## Calculated effective electron mass, mean nearest-neighbour distance and minimum direct gap of single layers

This table holds the effective electron mass, mean nearest-neighbour distance and minimum direct gap that I calculated for 6 single layers. The calculations were done with r2SCAN+SOC in the unnamed plane-wave code.

| crystal | electron mass (mₑ) | mean nearest-neighbour distance (Å) | minimum direct gap (eV) |
|---|---|---|---|
| Sn2BiPCl2 | 0.14 | 2.4518 | 0.54 |
| Sn2PNCl2 | 0.19 | 2.2284 | 0.96 |
| Sn2SbPCl2 | 0.14 | 2.4367 | 1.04 |
| Sn2AsPCl2 | 0.12 | 2.4055 | 1.86 |
| PbF4 | 0.99 | 2.0345 | 3.69 |
| SiF4 | 0.62 | 1.6575 | 8.64 |

The largest value of minimum direct gap in this set, 8.64 eV, is that of SiF4. The smallest, 0.54 eV, is that of Sn2BiPCl2. On the whole, a larger mean nearest-neighbour distance goes with a smaller minimum direct gap in this table. An exception is Sn2SbPCl2: its mean nearest-neighbour distance (2.4367 Å) is larger than that of Sn2PNCl2 (2.2284 Å), yet its minimum direct gap (1.04 eV) is larger than that of Sn2PNCl2 (0.96 eV).